For 14 crystals of space group P3m1 that contain sulfur, we calculated the maximum atomic spin moment, density and lattice parameter a with PBE+D3(BJ), using GPAW 26.7.0. The results are collected in the table below. The mean atomic mass needs no calculation, since it follows from the chemical formula alone.

| crystal | max. spin moment of an atom (μB) | density (g/cm³) | a (Å) | mean atomic mass (u) |
|---|---|---|---|---|
| V2Pt3Se9S | 1.41 | 7.991 | 3.65 | 95.3 |
| VSnSe3S | 1.20 | 5.608 | 3.59 | 73.1 |
| VSn4SeS9 | 1.19 | 4.573 | 3.61 | 59.6 |
| VSbS4 | 1.13 | 4.188 | 3.47 | 50.2 |
| V2TeSe2S | 0.85 | 5.901 | 3.30 | 69.9 |
| NbV3Se4S4 | 0.82 | 5.180 | 3.26 | 57.5 |
| Nb2VWS8 | 0.81 | 5.241 | 3.22 | 56.4 |
| NbVSe2S2 | 0.81 | 5.345 | 3.30 | 61.0 |
| V2Mo2Se3S5 | 0.75 | 5.357 | 3.20 | 57.6 |
| V2Mo2SeS7 | 0.72 | 4.796 | 3.16 | 49.8 |
| VMo3Se3S5 | 0.72 | 5.666 | 3.20 | 61.3 |
| Re4Te3Se2S3 | 0.41 | 9.701 | 3.27 | 115.1 |
| Re2W2Se3S5 | 0.37 | 8.627 | 3.23 | 94.8 |
| ReMo3SeS7 | 0.36 | 6.166 | 3.17 | 64.8 |

In general, the lattice parameter a is larger where the maximum atomic spin moment is larger, with some exceptions. Compared with Re4Te3Se2S3, Nb2VWS8 has a larger maximum atomic spin moment (0.81 μB versus 0.41 μB) but a lattice parameter a that is smaller (3.22 Å versus 3.27 Å), contrary to the general tendency.

A further exception is found for V2Mo2Se3S5 and Re2W2Se3S5: V2Mo2Se3S5 has the larger maximum atomic spin moment (0.75 μB against 0.37 μB), yet its lattice parameter a of 3.20 Å is smaller than the value of 3.23 Å for Re2W2Se3S5. Of all entries, V2Pt3Se9S shows the largest maximum atomic spin moment and ReMo3SeS7 the smallest, at 1.41 μB and 0.36 μB respectively.